The density and volume per atom of 12 crystals of space group P-3m1 are given below. These values come from calculations with PBE in VASP.

```
crystal,density (g/cm³),volume per atom (Å³)
Li2Si3,2.26,14.43
Al5P2,2.45,19.04
Al2B2N,3.28,9.07
NaBI2,4.09,29.20
KCd2P2,4.10,26.41
Mo2Se5,6.29,22.13
Cd4Se,6.87,25.56
Bi2Te3,7.02,37.86
Lu2SiF2,7.65,18.07
Zr2TaGe2,8.21,20.57
Nb3MoTe2,9.25,18.84
Pb3O2,10.52,20.64
```

Now we compare the density with the volume per atom. In this table, no clear relation between them can be seen. Density is the mean atomic mass divided by the volume per atom. With the mass in u and the volume in Å³, we multiply by 1.6605 to get g/cm³. For Pb3O2 the density is 10.52 g/cm³, the highest value in the table. For Li2Si3 it is 2.26 g/cm³, the lowest value.